**Calculated effective hole mass, band gap and effective electron mass for crystals that contain yttrium**

I ran WC calculations in FLEUR for 9 crystals that contain yttrium. The table gives their effective hole mass, band gap and effective electron mass. I took structures that had already been relaxed with PBE. Mean atomic mass needs no calculation here. The formula alone gives it.

| crystal | structure | hole mass (mₑ) | band gap (eV) | electron mass (mₑ) | mean atomic mass (u) |
|---|---|---|---|---|---|
| LiYTe2 | R3m | 1.04 | 1.498 | 2.44 | 88 |
| YInN2 | I4_1/amd | 0.64 | 1.090 | 0.16 | 58 |
| Y2ScInN4 | I4/mmm | 0.25 | 0.439 | 0.11 | 49 |
| YSc2InN4 | P2/m | 0.40 | 0.753 | 0.28 | 44 |
| YAlN2 | R-3m | 0.48 | 0.649 | 0.32 | 36 |
| YAlN2 | P3m1 | 1.71 | 1.888 | 0.29 | 36 |
| YScAlN3 | P3m1 | 0.42 | 0.314 | 0.28 | 34 |
| YAl2GaN4 | P3m1 | 0.85 | 1.766 | 0.22 | 34 |
| YScAl2N4 | Pmm2 | 0.44 | 0.779 | 0.36 | 30 |

Crystals with a larger effective hole mass mostly have a larger band gap as well. It is a tendency, not a strict rule. LiYTe2 and YAl2GaN4 go against this. LiYTe2 has the larger effective hole mass, 1.04 mₑ against 0.85 mₑ. Yet its band gap is smaller, 1.498 eV against 1.766 eV. YAlN2 (P3m1) comes out with the largest band gap, 1.888 eV. At the other end is YScAlN3, with 0.314 eV. Measured band gaps are usually larger than those calculated with WC.